The density of states near the Fermi level, density and volume per atom shown here for 9 crystals of space group P3m1 come from optB88-vdW calculations run in VASP 6.6.1.

```
crystal,DOS within 0.2 eV of the Fermi level (states/eV per atom),density (g/cm³),volume per atom (Å³)
FeCo4Ni,1.0,8.92,10.87
TiCrC,0.9,5.52,11.22
TiMoC,0.6,6.84,12.61
TiWC,0.4,10.71,12.60
GePb4C3,0.3,8.57,22.72
Si4GeC3,0.2,3.36,13.64
InAuSe2,0.2,6.71,29.05
Ge3Sn,0.1,5.13,27.24
GaB2As2P,0.1,4.66,16.16
```

Where the density of states near the Fermi level is higher, the volume per atom tends to be smaller. One exception is InAuSe2: its density of states near the Fermi level is higher than that of GaB2As2P (0.2 states/eV per atom against 0.1 states/eV per atom), yet its volume per atom is larger (29.05 Å³ against 16.16 Å³). Volume per atom follows no single direction along TiCrC 11.22 Å³, TiMoC 12.61 Å³, TiWC 12.60 Å³, where one element moves down its group. Averaged over the 3 crystals that contain titanium, the volume per atom is 12.14 Å³. For the rest it is 19.95 Å³. The largest volume per atom in the table belongs to InAuSe2 (29.05 Å³), the smallest to FeCo4Ni (10.87 Å³).